Each row of the table is one of 20 crystals of space group R3m, and the columns give the density and mean nearest-neighbour distance. These numbers were not measured but calculated, with PBE in the unnamed plane-wave code.

| crystal | density (g/cm³) | mean nearest-neighbour distance (Å) |
|---|---|---|
| SnPb4Te2Se3 | 7.5 | 3.119 |
| SnPbTeS | 6.7 | 3.018 |
| AgBiAsI | 7.3 | 2.918 |
| Al3In2Sb5 | 4.7 | 2.725 |
| SiSn3 | 4.9 | 2.694 |
| ZnPbTeSe | 5.7 | 2.676 |
| Al2In2Sb3As | 4.8 | 2.674 |
| Ti4CrFe2Cu | 6.4 | 2.536 |
| Ga7Sb6N | 5.3 | 2.534 |
| Al2Ga3Sb2As3 | 4.6 | 2.526 |
| Ti4CrFe2Pt | 8.3 | 2.525 |
| Nb3AlCo8 | 8.6 | 2.474 |
| Al2GaInAs2P2 | 4.0 | 2.431 |
| Si9Pb | 3.5 | 2.390 |
| CoNiPdPtSi8 | 6.1 | 2.367 |
| Si4Ge2SnC3 | 4.4 | 2.075 |
| NaNbO3 | 4.3 | 2.022 |
| TiSi4C5 | 3.3 | 1.912 |
| TiSi8SnC10 | 3.8 | 1.911 |
| K2HN | 1.8 | 1.815 |

Comparing any two crystals in the table, the one with the higher density will usually have the larger mean nearest-neighbour distance too. This is a general pattern rather than a rule without exceptions. We can see an exception when we compare Nb3AlCo8 with Al3In2Sb5. Nb3AlCo8 has the higher density (8.6 g/cm³ against 4.7 g/cm³), and yet its mean nearest-neighbour distance of 2.474 Å is smaller than the 2.725 Å of Al3In2Sb5.